Exercise: bulk modulus, minimum direct gap, Debye temperature and longitudinal speed of sound across crystals that contain cobalt

Consider 12 crystals that contain cobalt. For each of them, bulk modulus, minimum direct gap, Debye temperature and longitudinal speed of sound were calculated with PBEsol, using VASP, and the results are collected in the table.

```
crystal	structure	bulk modulus (GPa)	minimum direct gap (eV)	elastic Debye temperature (K)	longitudinal speed of sound (km/s)
Na3In2CoO6	C2/m	110	1.2	494.1	5.93
Li3In2CoO6	C2/m	113	1.3	485.4	5.77
Co2SbAsSe2	P2_1	132	0.6	437.5	5.63
ZrTiCo2Bi2	P-4m2	135	1.0	312.1	4.64
CoSbS	P2_13	136	0.7	463.9	5.91
HfCoBi	half-Heusler	139	1.4	292.3	4.25
LiCoO2	R-3m	161	1.0	703.0	7.42
ZrCoAs	half-Heusler	168	2.0	444.8	6.07
TiCoAs	half-Heusler	181	2.1	506.8	6.61
ZrCoP	half-Heusler	184	2.0	491.9	6.72
V4Co4SiGe3	P-43m	199	0.9	522.8	6.82
CoCuO2	R-3m	206	0.6	512.8	6.73
```

Reading down the column, LiCoO2 has the highest Debye temperature, 703.0 K, and HfCoBi the lowest, 292.3 K. If the rows are compared pairwise, the one with the higher longitudinal speed of sound usually also has the higher Debye temperature. ZrCoAs runs against this trend. Its longitudinal speed of sound is higher than that of Li3In2CoO6 (6.07 km/s against 5.77 km/s), yet its Debye temperature is lower (444.8 K against 485.4 K). Among the crystals, 4 contain oxygen. Their mean Debye temperature is 548.8 K, while that of the others is 434.0 K.